Here we have 14 point defects in crystals that contain aluminium, and for each one the maximum shift of a host atom and gap between filled and empty levels were calculated with PBEsol, using VASP.

| crystal | crystal structure | defect | max. shift of a host atom (Å) | gap between filled and empty levels (eV) |
|---|---|---|---|---|
| Al2GaAs3 | I-4m2 | Al-on-Ga antisite, cell of 30 atoms | 0.003 | 1.34 |
| Al5As2P3 | R3m | P-on-As antisite (site 2 of 2), cell of 30 atoms | 0.064 | 1.25 |
| GaAl3N4 | P-42m | Li interstitial, −3% biaxial strain in the (001) plane, cell of 33 atoms | 0.114 | 0.00 |
| Al3Tl3SbAs2P3 | P31m | As-on-Tl antisite (next to 1 As and 3 P), cell of 36 atoms | 0.132 | 0.31 |
| AlInAsP | Cm | In-on-Al antisite (next to 1 As and 3 P), cell of 36 atoms | 0.144 | 1.00 |
| Al2SbAs | P3m1 | As-on-Sb antisite (site 3 of 3), cell of 48 atoms | 0.192 | 0.43 |
| ScAlCO | P6_3mc | Sc interstitial, cell of 33 atoms | 0.245 | 0.00 |
| AlGaIn2N4 | I-4 | Al vacancy, cell of 31 atoms | 0.255 | 0.11 |
| AlIn2SbAs2 | P3m1 | Sb-on-Al antisite, cell of 24 atoms | 0.262 | 0.00 |
| AlAgTeSe | I2_12_12_1 | Ag vacancy, cell of 31 atoms | 0.286 | 0.00 |
| GaAlSb2 | R3m | Sb vacancy (next to 3 Al and 1 Ga), cell of 27 atoms | 0.481 | 0.00 |
| GaAlN2 | P-4m2 | O interstitial, cell of 33 atoms | 0.590 | 2.19 |
| AlBN2 | P3m1 | O interstitial, −1.6% biaxial strain in the (0001) plane, cell of 37 atoms | 0.613 | 3.96 |
| AlGaIn2Sb4 | P-4m2 | Sb vacancy (next to 2 Ga and 2 In), cell of 31 atoms | 0.732 | 0.00 |

Averaged over the 4 crystals that contain nitrogen, the gap between filled and empty levels is 1.56 eV. For the remaining ones it is 0.43 eV. In this table the maximum shift of a host atom and the gap between filled and empty levels don't show any clear relation to each other.